Computed maximum atomic spin moment, lattice parameter a and formation energy for crystals of space group Im-3

Here are the calculated maximum atomic spin moment, lattice parameter a and formation energy of 6 crystals of space group Im-3. Method: PBE+U, run in VASP. The mean atomic mass is not a calculated result. It follows from the formula.

```
crystal      max. spin moment of an atom (μB)  a (Å)  mean atomic mass (u)  formation energy (eV/atom)
Gd12InNi6                                 7.0   9.85                123.89                       -0.30
LaFe7O12                                  4.3   7.58                 36.09                       -1.88
BaMn7O12                                  4.0   7.59                 35.69                       -2.10
Mn4Cu3BiO12                               3.8   7.47                 40.57                       -1.54
YMn4Co3O12                                3.6   7.43                 33.87                       -1.95
Co7BiO12                                  1.9   7.20                 40.67                       -1.28
```

The maximum atomic spin moment and the lattice parameter a mostly go together: a larger maximum atomic spin moment usually means a larger lattice parameter a. Compare LaFe7O12 and BaMn7O12. LaFe7O12 has a larger maximum atomic spin moment (4.3 μB, against 4.0 μB for BaMn7O12), but a smaller lattice parameter a (7.58 Å, against 7.59 Å). Gd12InNi6 has the largest maximum atomic spin moment, at 7.0 μB. Co7BiO12 has the smallest maximum atomic spin moment, at 1.9 μB.